Table of distance to the site's neighbours and substitution energy for carbon-doped crystals

Here we list distance to the site's neighbours and substitution energy for 17 carbon-doped crystals. The calculations used MACE-MPA-0 and were run in MACE.

```
crystal   crystal structure                                                             defect  mean distance to neighbours (Å)  substitution energy (eV)
Zr4O                    R-3                                          C-doped, cell of 30 atoms                            2.278                       4.1
AlIn5N6                P3m1                                          C-doped, cell of 36 atoms                            2.161                       1.8
GaIn3N4                P3m1                                          C-doped, cell of 32 atoms                            2.153                       1.8
Si3Ge4Sn               Pmm2                                          C-doped, cell of 32 atoms                            2.127                       1.4
Li3N                 P6/mmm  C-doped, +1% biaxial strain in the (0001) plane, cell of 32 atoms                            2.121                       3.6
AlGaSbP                 R3m                                          C-doped, cell of 28 atoms                            2.081                       2.5
Ta4N5                  I4/m                                          C-doped, cell of 36 atoms                            2.077                       1.3
Ga2AsN                  R3m                                          C-doped, cell of 28 atoms                            2.062                       1.6
SiGe                   R-3m                                          C-doped, cell of 28 atoms                            2.059                       1.8
Ge2PBr                    –                                   C-doped, sheet, cell of 32 atoms                            2.050                       1.7
Si5Ge3                   Pm                                          C-doped, cell of 32 atoms                            2.046                       1.7
CrN                  I4/mmm                                          C-doped, cell of 32 atoms                            1.937                       0.5
AlN                wurtzite                                          C-doped, cell of 36 atoms                            1.914                       3.5
Si2GeN4                Imma                                          C-doped, cell of 28 atoms                            1.897                       2.6
Si3N4                 I-43d                                          C-doped, cell of 28 atoms                            1.798                       2.5
BAs                       –                                   C-doped, sheet, cell of 32 atoms                            1.591                       0.4
BN                 wurtzite                                          C-doped, cell of 36 atoms                            1.561                       2.9
```

The highest substitution energy belongs to C-doped Zr4O (4.1 eV). The lowest substitution energy belongs to C-doped BAs (0.4 eV). Knowing the distance to the site's neighbours of a crystal here does not help predict its substitution energy. Compare C-doped CrN (distance to the site's neighbours 1.937 Å, substitution energy 0.5 eV) with C-doped AlN (distance to the site's neighbours 1.914 Å, substitution energy 3.5 eV). The distance to the site's neighbours is close, the substitution energy is clearly different.

The defects are neutral. Their energies are for atoms exchanged with the pure elements.